**Calculated band gaps of crystals of space group P31m that contain nitrogen**

The band gaps in this table rest on calculations with PBE in CP2K 2026.2 and cover 10 crystals of space group P31m that contain nitrogen. Before these calculations, a relaxation with PBEsol fixed the crystal structures. The formula of each crystal fixes its mean atomic mass, so this column is not a calculated result.

| crystal | mean atomic mass (u) | band gap (eV) |
|---|---|---|
| Al3Ga2BN6 | 26.27 | 3.390 |
| Y2Ga3InN6 | 48.82 | 1.008 |
| In6PN5 | 65.83 | 0.000 |
| B6PN5 | 13.82 | 3.617 |
| Sc2AlGa3N6 | 34.18 | 2.513 |
| Sc6Al3GaB2N12 | 25.42 | 2.263 |
| Al3GaB2N6 | 21.36 | 3.881 |
| ScAl3In2N6 | 36.63 | 2.232 |
| Al2Ga3InN6 | 38.50 | 2.173 |
| Ga3InBi2N6 | 68.83 | 0.000 |

The mean band gap is 1.083 eV for the 5 crystals that contain indium and 3.133 eV for all other entries. The table shows a tendency for the mean atomic mass to be lower when the band gap is larger. Against the trend, the mean atomic mass of Al3Ga2BN6 is higher than that of Sc6Al3GaB2N12, 26.27 u against 25.42 u, although its band gap is larger, 3.390 eV against 2.263 eV.

As a rule, PBE yields band gaps that are smaller than measured. These calculations say nothing about whether every crystal listed here can be made, and some are known only on paper.